Crystals of space group I4/mmm, with shear modulus, elastic constant C13 and elastic constant C33

The table lists shear modulus, elastic constant C13 and elastic constant C33 for 15 crystals of space group I4/mmm. All values were calculated with PBEsol in the unnamed plane-wave code.

| crystal | shear modulus (GPa) | C13 (GPa) | C33 (GPa) |
|---|---|---|---|
| Ba3Lu2O6 | 41 | 61.53 | 147.3 |
| SrCaSb | 26 | 15.60 | 84.7 |
| NiIr2Si6 | 40 | 173.62 | 234.7 |
| TaMo2 | 117 | 165.05 | 435.9 |
| Ti2GaCu | 42 | 126.96 | 184.1 |
| Ti2VCN2 | 203 | 124.65 | 580.0 |
| Ni8W | 103 | 208.20 | 331.4 |
| Cu2Sn | 25 | 98.86 | 203.3 |
| Ta8W | 79 | 164.79 | 323.6 |
| Al3Fe4 | 69 | 124.50 | 189.5 |
| BaNbSb2 | 30 | 33.76 | 85.6 |
| CsAuO | 10 | 14.20 | 49.6 |
| Pb3SeS2 | 32 | 14.21 | 143.8 |
| VCo2Si2 | 82 | 147.94 | 371.0 |
| Ti3C2N | 208 | 128.03 | 590.1 |

At 590.1 GPa, the elastic constant C33 of Ti3C2N is the highest in the table. The lowest is that of CsAuO, at 49.6 GPa. A higher elastic constant C33 mostly goes with a higher shear modulus here. The trend is not followed by Cu2Sn and Ba3Lu2O6. The elastic constant C33 of Cu2Sn is higher (203.3 GPa, against 147.3 GPa for Ba3Lu2O6), while the shear modulus of Cu2Sn, at 25 GPa, is lower than the 41 GPa of Ba3Lu2O6.